Crystals that contain lead compared by density and formation energy

Below are the density and formation energy of 16 crystals that contain lead. They come from PET-OMat-S calculations in UPET.

```
crystal,structure,density (g/cm³),formation energy (eV/atom)
K4PbP2,R-3m,2.578,-0.129
Be3PbSe2S2,R3m,4.840,-0.686
Si3Ge3PbC,Pmm2,5.167,0.292
Mg3Pb3Se4S2,P4mm,5.905,-0.824
Pb2BiPS6,C2/m,5.949,-0.135
Sc3PbC,Pm-3m,6.189,-0.700
Si2Sn3Pb3,Pmm2,6.237,0.245
Ge2Sn3Pb9,R3m,7.184,0.234
CdPbSe2,P4/mmm,7.332,-0.475
SiPbC2,P6_3mc,7.482,0.846
ZnSnPb6Te8,P2/m,7.549,-0.354
Pb2TeS,R-3m,7.684,-0.463
Pb3TeSeS,P3m1,7.755,-0.497
Li4InAuPb2,R-3m,8.049,-0.338
AlPtPb,Imma,11.845,-0.324
HgPt10Si2Pb,Pmmm,17.215,-0.335
```

Formation energy and density vary without a clear pattern across the table.